Crystals that contain tin: calculated effective electron mass and band gap

The values in this table were calculated, not taken from elsewhere: effective electron mass and band gap for 9 crystals that contain tin, from r2SCAN+D3(BJ) runs in VASP. Before these runs, the structures had already been relaxed with PBEsol. The mean atomic mass did not need a calculation and simply followed from the chemical formula.

| crystal | structure | mean atomic mass (u) | electron mass (mₑ) | band gap (eV) |
|---|---|---|---|---|
| Li4SnO4 | Cmcm | 23 | 0.53 | 3.3 |
| SiSnC2O8 | Imm2 | 25 | 0.43 | 3.0 |
| Si2GeSnO8 | Immm | 31 | 0.33 | 3.2 |
| Mg2GeSnO6 | R3 | 34 | 0.33 | 3.9 |
| SiGe2SnO8 | Imm2 | 35 | 0.28 | 2.5 |
| Sn2CO6 | C222 | 38 | 0.42 | 2.3 |
| SiGe4SnN8 | C2/m | 39 | 0.22 | 2.0 |
| SrCaSn2O6 | Amm2 | 46 | 0.24 | 2.3 |
| SrCaSn2O6 | Fm-3m | 46 | 0.24 | 2.4 |

The mean atomic mass and the effective electron mass tended to move in opposite directions: where the mean atomic mass was higher, the effective electron mass was mostly smaller. This did not hold for Sn2CO6 compared with Si2GeSnO8. With a higher mean atomic mass of 38 u against 31 u, Sn2CO6 still had a larger effective electron mass, 0.42 mₑ against 0.33 mₑ. In terms of effective electron mass, Li4SnO4 was at the top with 0.53 mₑ and SiGe4SnN8 at the bottom with 0.22 mₑ.